Calculations with PET-MAD-S 1.6 in UPET gave the Young's modulus, formation energy and elastic constant C13 of 16 crystals that contain titanium. The table below shows the results.

```
crystal	structure	Young's modulus (GPa)	formation energy (eV/atom)	C13 (GPa)
CsTiTlBr6	P3m1	12.1	-1.6078	2.41
Cs2TiAg2Te4	P4_2/mcm	26.6	-0.9006	14.19
TiZnCu2S4	I-42m	58.2	-0.9311	71.76
Ti5W3C4	R3m	167.0	-0.5206	125.46
TiRuGe	P4/nmm	194.2	-0.6078	103.81
HfTiN2	R3m	202.6	-1.6577	122.09
Ti2SiN	P6_3/mmc	258.2	-1.3315	136.96
Ti3Al2W3C4	P-3m1	295.6	-0.5324	134.60
Ti2NbN3	I4/mmm	315.8	-1.7032	115.53
ZrHf2Ti2N5	I4/mmm	340.7	-1.9235	95.81
ZrTiN2	P4/mmm	357.8	-1.9086	97.87
HfTi3CN3	R3m	381.5	-1.7571	153.94
Ti2VCN2	P3m1	385.9	-1.4947	177.38
Ti2Ta3C5	I4/mmm	402.9	-0.8928	81.85
Ti3VC4	I4/mmm	411.2	-0.9319	106.38
HfTi2C3	I4/mmm	413.9	-1.0366	92.70
```

The lowest formation energy is found for ZrHf2Ti2N5, with -1.9235 eV/atom. The highest is found for Ti5W3C4, with -0.5206 eV/atom. The formation energy does not follow the Young's modulus in any clear way here. The mean formation energy is -1.6823 eV/atom for the 7 crystals that contain nitrogen. It is -0.8846 eV/atom for the rest.